For 8 crystals that contain titanium we calculated the densities of states at the Fermi level with LDA in CP2K 2026.2, and the results are gathered in the table below. Unlike the other columns, the mean atomic mass comes straight from the formula rather than from the calculations.

| crystal | structure | mean atomic mass (u) | DOS at the Fermi level (states/eV per atom) |
|---|---|---|---|
| TiSiTe2 | Pmm2 | 83 | 0.543 |
| Ti2TeSe3 | P3m1 | 77 | 0.475 |
| TiVPb2S6 | Pmm2 | 71 | 0.291 |
| TiSiSe2 | Pmm2 | 58 | 0.247 |
| TiMoS4 | P-6m2 | 45 | 0.283 |
| TiSiS2 | Pmm2 | 35 | 0.188 |
| Ti2S3O | Amm2 | 35 | 0.072 |
| TiB2 | P6/mmm | 23 | 0.130 |

The highest density of states at the Fermi level in the table belongs to TiSiTe2 (0.543 states/eV per atom), and the lowest to Ti2S3O (0.072 states/eV per atom). As a rule of thumb for this table, a higher mean atomic mass goes along with a higher density of states at the Fermi level, though not in every case. One exception to this is TiSiSe2, which has a higher mean atomic mass than TiMoS4 (58 u against 45 u), yet its density of states at the Fermi level of 0.247 states/eV per atom is lower than the 0.283 states/eV per atom of TiMoS4. Averaged over the 4 crystals that contain sulfur, the density of states at the Fermi level is 0.208 states/eV per atom, compared with 0.349 states/eV per atom for the rest.